Here we compare 10 crystals of space group I4/mcm by their mean nearest-neighbour distances. The values are not measured but calculated, with LDA in SIESTA 5.4.2. The mean atomic mass follows from the formula of each crystal and is not among the calculated results.

| crystal | mean nearest-neighbour distance (Å) | mean atomic mass (u) |
|---|---|---|
| ScAlO3 | 1.89 | 24 |
| ScGaO3 | 1.95 | 33 |
| ScInO3 | 2.09 | 42 |
| PbS2 | 2.41 | 90 |
| Ti2Fe | 2.46 | 51 |
| Zr2Ni | 2.65 | 80 |
| Zr2Fe | 2.65 | 79 |
| GaTe | 2.81 | 99 |
| GaTlTe2 | 2.83 | 132 |
| PdPb2 | 2.93 | 174 |

- Of all the crystals listed, PdPb2 has the largest mean nearest-neighbour distance (2.93 Å) and ScAlO3 the smallest (1.89 Å).
- Crystals with a larger mean nearest-neighbour distance mostly have a higher mean atomic mass as well.
- Not every pair fits, however. For Zr2Fe and PbS2 the mean nearest-neighbour distance is 2.65 Å and 2.41 Å, and the mean atomic mass is 79 u and 90 u, so the larger mean nearest-neighbour distance here goes with the lower mean atomic mass.
- In the series ScAlO3 1.89 Å, ScGaO3 1.95 Å, ScInO3 2.09 Å, only one element changes, moving down its group, and the mean nearest-neighbour distance rises at each step.